Calculations with GPAW 26.7.0 at the LDA level yielded the band gaps reported below for 9 crystals of space group Imm2. Prior to these calculations, all structures were relaxed with PBE+D3(BJ). The column of mean atomic masses is derived from the formulas and is not a result of the calculations.

| crystal | mean atomic mass (u) | band gap (eV) |
|---|---|---|
| AlB3N4 | 14 | 2.18 |
| GaB3P2N2 | 24 | 1.31 |
| AlB3P2N2 | 19 | 1.07 |
| AlB3P4 | 23 | 0.52 |
| InB3P2N2 | 30 | 0.51 |
| AlB3As4 | 45 | 0.40 |
| Zn2CdSnO4 | 53 | 0.36 |
| HgO | 108 | 0.27 |
| In2Se3 | 93 | 0.00 |

The largest band gap in the table is found for AlB3N4, at 2.18 eV, and the smallest for In2Se3, at 0.00 eV. The mean atomic mass tends to decrease as the band gap increases, so that crystals whose band gap is larger mostly show a lower mean atomic mass. Not all pairs follow the trend. For GaB3P2N2, the band gap is larger than for AlB3P2N2 (1.31 eV against 1.07 eV), while the mean atomic mass of GaB3P2N2 (24 u) is higher than that of AlB3P2N2 (19 u).